## The density and mean nearest-neighbour distance of crystals of space group Amm2

For 7 crystals of space group Amm2, the density and mean nearest-neighbour distance were calculated with PBE in VASP 6.6.1. The values are collected in the following table.

```
crystal     density (g/cm³)  mean nearest-neighbour distance (Å)
VWSi4                  7.11                               2.5649
ZrTi3S6O2              3.50                               2.1790
TiNbAl4                4.28                               2.7226
MgZr4ZnO10             4.61                               2.0366
Co7Ru                  9.48                               2.4628
Sr2HfTiO6              6.16                               2.0871
ZrTaSi4                6.68                               2.5557
```

The mean nearest-neighbour distance ranges from 2.0366 Å for MgZr4ZnO10 to 2.7226 Å for TiNbAl4. No clear trend connects the mean nearest-neighbour distance with the density among these crystals.